Below are the minimum direct gaps of 12 crystals that contain zirconium. The values are results of PBEsol calculations carried out with Elk. The calculations used crystal structures relaxed with r2SCAN. The mean atomic mass is not a result of the calculations. It follows directly from the chemical formula.

| crystal | structure | minimum direct gap (eV) | mean atomic mass (u) |
|---|---|---|---|
| ZrIrAs | half-Heusler | 0.315 | 119.46 |
| ZrTeO | P4/nmm | 0.832 | 78.27 |
| ZrTeO | half-Heusler | 0.882 | 78.27 |
| ZrSeO | P4/nmm | 0.554 | 62.06 |
| ZrSeO | half-Heusler | 1.272 | 62.06 |
| Zr3HfO8 | Cmmm | 3.307 | 48.35 |
| ZrSO | P4/nmm | 0.708 | 46.43 |
| ZrSO | half-Heusler | 1.501 | 46.43 |
| ZrO2 | P2_1/c | 3.627 | 41.07 |
| ZrO2 | Pbcn | 4.253 | 41.07 |
| ZrO2 | P4_2/nmc | 4.098 | 41.07 |
| ZrSiO4 | Cmmm | 1.317 | 30.55 |

The minimum direct gap and the mean atomic mass tend to change in opposite directions: crystals with a larger minimum direct gap mostly have a lower mean atomic mass. ZrSeO (half-Heusler) has a larger minimum direct gap than ZrSO (P4/nmm) (1.272 eV against 0.708 eV), but its mean atomic mass is higher (62.06 u against 46.43 u). ZrTeO (P4/nmm) and ZrSeO (P4/nmm) also deviate from the trend: ZrTeO (P4/nmm) has the larger minimum direct gap (0.832 eV against 0.554 eV), but its mean atomic mass is higher (78.27 u against 62.06 u). With 4.253 eV, ZrO2 (Pbcn) has the largest minimum direct gap in the table, while ZrIrAs has the smallest, 0.315 eV. For ZrSO (P4/nmm) 0.708 eV, ZrSeO (P4/nmm) 0.554 eV, ZrTeO (P4/nmm) 0.832 eV, where only one element changes down its group, the minimum direct gap rises at some steps and falls at others.